Computed gap between filled and empty levels and outward shift of the neighbours of selected point defects in crystals that contain germanium

For 9 point defects in crystals that contain germanium, the gap between filled and empty levels and outward shift of the neighbours given here were calculated with PBE, using the unnamed plane-wave code.

```
crystal	crystal structure	defect	gap between filled and empty levels (eV)	mean outward shift of neighbours (Å)
Si2GeN4	Imma	Si vacancy (6-fold site), cell of 27 atoms	1.62	0.37
SiGeO4	Cmmm	Ge-on-Si antisite, cell of 48 atoms	2.66	0.08
Si2Ge3Sn	Cm	Ge vacancy (site 4 of 4), cell of 35 atoms	0.00	-0.04
SiGe11	Cm	Si-on-Ge antisite (site 11 of 11), cell of 24 atoms	0.02	-0.04
SiGe3	Cm	Si-on-Ge antisite (site 8 of 9), cell of 36 atoms	0.33	-0.05
Si14GeSn	P-4m2	Si-on-Sn antisite, cell of 64 atoms	0.41	-0.17
SiGe	P2_1	Ge vacancy (site 1 of 8), cell of 31 atoms	0.00	-0.28
SiGe4Sn3	Cm	Sn vacancy (site 2 of 3), cell of 31 atoms	0.00	-0.34
Si10GeC	Cm	Si vacancy (site 8 of 10), cell of 47 atoms	0.00	-0.52
```

At the upper end of the outward shift of the neighbours values stands the Si vacancy in Si2GeN4, with 0.37 Å. At the lower end stands the Si vacancy in Si10GeC, with -0.52 Å. In general, a larger gap between filled and empty levels goes together with a larger outward shift of the neighbours in this set, although the relation is not strict. One departure from this pattern concerns the Si-on-Sn antisite in Si14GeSn and the Ge vacancy in Si2Ge3Sn. The gap between filled and empty levels of the Si-on-Sn antisite in Si14GeSn is larger (0.41 eV against 0.00 eV), while its outward shift of the neighbours is smaller (-0.17 Å against -0.04 Å).